## Fermi velocity and density of states near the Fermi level across crystals that contain copper

Below you'll find Fermi velocity and density of states near the Fermi level for 11 crystals that contain copper. These are calculated values. I used SIESTA with PBE. I didn't relax the structures with the method used here. They had been relaxed with PBEsol beforehand. The mean atomic mass isn't a calculated result. It follows from the formula.

```
crystal           mean atomic mass (u)  mean Fermi velocity (×10⁵ m/s)  DOS within 0.2 eV of the Fermi level (states/eV per atom)
HfTiCuRu (P4mm)                   97.7                           2.993                                                        0.8
Nb2CuRu (P4mm)                    87.6                           3.482                                                        0.7
Nb2CuRu (P4/mmm)                  87.6                           3.342                                                        0.8
CuAuO2 (P-3m1)                    73.1                           2.172                                                        0.9
AlCuAg (Imm2)                     66.1                          11.169                                                        0.2
ZnCu3 (Pmmm)                      64.0                           9.516                                                        0.3
NiCu3 (R-3m)                      62.3                           5.498                                                        0.5
CoNi2Cu (P2/m)                    60.0                           2.441                                                        1.3
AlCoCu2 (P3m1)                    53.3                           3.292                                                        0.7
TiAlCoCu (P4mm)                   49.3                           3.034                                                        0.7
Al3Cu (C2/m)                      36.1                          11.400                                                        0.3
```

The density of states near the Fermi level ranges from 0.2 states/eV per atom for AlCuAg to 1.3 states/eV per atom for CoNi2Cu. Fermi velocity and density of states near the Fermi level tend to go opposite ways. Where the Fermi velocity is higher, the density of states near the Fermi level is usually lower. TiAlCoCu and Nb2CuRu (P4/mmm) are a counterexample. With 3.342 ×10⁵ m/s against 3.034 ×10⁵ m/s, Nb2CuRu (P4/mmm) has the higher Fermi velocity. But its density of states near the Fermi level is higher: 0.8 states/eV per atom, against 0.7 states/eV per atom for TiAlCoCu. The 3 crystals that contain cobalt have a mean density of states near the Fermi level of 0.9 states/eV per atom. The others average 0.6 states/eV per atom.